Below you find the band gaps for 12 crystals of space group P4mm that contain oxygen. The numbers are calculated values. We used LDA in SIESTA 5.4.2. The structures used here come from an earlier relaxation with PBEsol. The mean atomic mass is not a calculated result. It follows from the formula.

```json
[
  {"crystal": "AlCuO2", "band gap (eV)": 0.0, "mean atomic mass (u)": 30.63},
  {"crystal": "SrHfO3", "band gap (eV)": 3.6, "mean atomic mass (u)": 62.82},
  {"crystal": "Sr2ZrTiO6", "band gap (eV)": 1.9, "mean atomic mass (u)": 41.03},
  {"crystal": "ZrSnPb2O6", "band gap (eV)": 2.2, "mean atomic mass (u)": 72.03},
  {"crystal": "HfSnPb2O6", "band gap (eV)": 2.3, "mean atomic mass (u)": 80.76},
  {"crystal": "NbSnPb2O6", "band gap (eV)": 0.0, "mean atomic mass (u)": 72.20},
  {"crystal": "Ba2Sr2Zr3HfO12", "band gap (eV)": 3.2, "mean atomic mass (u)": 54.70},
  {"crystal": "HfSnO3", "band gap (eV)": 1.3, "mean atomic mass (u)": 69.04},
  {"crystal": "InCuO2", "band gap (eV)": 0.0, "mean atomic mass (u)": 52.59},
  {"crystal": "HfGeO3", "band gap (eV)": 1.4, "mean atomic mass (u)": 59.82},
  {"crystal": "PbZrO3", "band gap (eV)": 2.1, "mean atomic mass (u)": 69.28},
  {"crystal": "TiSnPb2O6", "band gap (eV)": 1.7, "mean atomic mass (u)": 67.70}
]
```

Knowing the band gap of a crystal in this table does not tell you much about its mean atomic mass. The 3 crystals that contain strontium have a mean band gap of 2.9 eV. For the others the mean is 1.2 eV.

Measured band gaps are usually larger than those calculated with LDA.